Below are 12 crystals of space group P3m1 with their volume per atom, density, maximum zone-centre phonon frequency without LO shift and formation energy, each calculated in UPET using PET-OMAD-S.

```
crystal       volume per atom (Å³)  density (g/cm³)  max. phonon at Γ, no LO shift (cm⁻¹)  formation energy (eV/atom)
B3AsPN                       10.35             4.07                                   954                       -0.10
ScGaSb2                      31.44             4.73                                   240                       -0.20
Mg3SeS2                      23.68             2.52                                   362                       -1.34
ZrNb3Mo2N6                   10.58             8.45                                   720                       -1.03
Cd4Sn2Te3Se3                 33.85             5.34                                   181                       -0.31
Al2GaN3                      10.79             4.25                                   767                       -1.18
BeCd2SeS2                    22.07             4.73                                   588                       -0.62
ScAlInN3                     10.66             5.94                                   664                       -1.01
InB2Sb3                      22.24             6.24                                   609                        0.38
Zn3Cd3Se5S                   24.63             5.39                                   310                       -0.61
Al6As5P                      22.47             3.50                                   434                       -0.45
YScN2                        15.06             4.46                                   550                       -1.79
```

In this set, densities do not follow formation energies in any clear way. The density is highest for ZrNb3Mo2N6, at 8.45 g/cm³, and lowest for Mg3SeS2, at 2.52 g/cm³. The crystals ZrNb3Mo2N6 and ScAlInN3 have nearly the same formation energy, -1.03 eV/atom and -1.01 eV/atom, but clearly different densities, 8.45 g/cm³ and 5.94 g/cm³.